Calculated values of substitution energy and distance to the site's neighbours for point defects in crystals that contain arsenic

Here I collect 13 point defects in crystals that contain arsenic and give their substitution energy and distance to the site's neighbours, each calculated with MACE-MPA-0 using MACE 0.3.16.

| crystal | crystal structure | defect | substitution energy (eV) | mean distance to neighbours (Å) |
|---|---|---|---|---|
| Sr4As2O | I4/mmm | La-doped, cell of 35 atoms | 0.06 | 2.77 |
| Nb2AsC | P6_3/mmc | Ge-doped, cell of 32 atoms | 0.38 | 2.71 |
| CdSnAs2 | R-3m | Ga-doped, cell of 28 atoms | 0.10 | 2.68 |
| AlGa3In2As6 | P3m1 | Hg-doped, cell of 48 atoms | 1.40 | 2.66 |
| Al2Ga3As5 | Imm2 | Hg-doped, cell of 30 atoms | 1.36 | 2.65 |
| AlTlAsP | R3m | Sn-doped, cell of 32 atoms | −0.45 | 2.58 |
| Ti2GaAs3 | P-6m2 | Be-doped, cell of 24 atoms | 0.26 | 2.57 |
| Re4As6S3 | R3m | V-doped, cell of 26 atoms | −0.29 | 2.57 |
| AlIn5As4P2 | Pm | Si-doped, cell of 24 atoms | 1.28 | 2.55 |
| NiAsSe | P2_13 | Te-doped, cell of 24 atoms | 0.43 | 2.54 |
| Al2In2SbAs3 | R3m | Si-doped, cell of 32 atoms | 0.55 | 2.50 |
| AlAs | zinc blende | Li-doped, cell of 32 atoms | 1.23 | 2.49 |
| BAs | wurtzite | S-doped, −2% biaxial strain in the (0001) plane, cell of 36 atoms | 0.07 | 2.06 |

If I sort the crystals by substitution energy, the distances to the site's neighbours show no clear pattern along the list. The distance to the site's neighbours ranges from 2.06 Å for S-doped BAs to 2.77 Å for La-doped Sr4As2O.